**Volume per atom and density of crystals that contain oxygen**

For 11 crystals that contain oxygen, volume per atom and density were calculated with r2SCAN using ABINIT. The results are given below. Mean atomic mass is listed for reference. It is determined by the formula and not by the calculations.

\begin{tabular}{lrrrr}
\hline
crystal & structure & volume per atom (Å³) & density (g/cm³) & mean atomic mass (u) \\
\hline
PbO & P4/nmm & 21.32 & 8.69 & 111.6 \\
BiO & R3m & 21.24 & 8.79 & 112.5 \\
ZnCdO2 & P3m1 & 13.95 & 6.24 & 52.4 \\
BaTiO3 & R3m & 13.23 & 5.85 & 46.6 \\
SnO2 & R-3m & 12.92 & 6.46 & 50.2 \\
Ti2O & CdI2 type & 12.23 & 5.06 & 37.2 \\
CdO2 & CdI2 type & 11.88 & 6.73 & 48.1 \\
Al2O3 & P-3m1 & 11.59 & 2.92 & 20.4 \\
CaH2O2 & P-3m1 & 10.96 & 2.25 & 14.8 \\
TiO2 & P4\_2/mnm & 10.44 & 4.24 & 26.6 \\
LiO & P4/mmm & 7.27 & 2.62 & 11.5 \\
\hline
\end{tabular}

The largest volume per atom in the table belongs to PbO (21.32 Å³), the smallest to LiO (7.27 Å³). On the whole, volume per atom follows mean atomic mass. Entries with a higher mean atomic mass mostly show a larger volume per atom. BiO and PbO deviate from this tendency. BiO has the higher mean atomic mass of the two (112.5 u against 111.6 u), yet its volume per atom is smaller than that of PbO (21.24 Å³ against 21.32 Å³).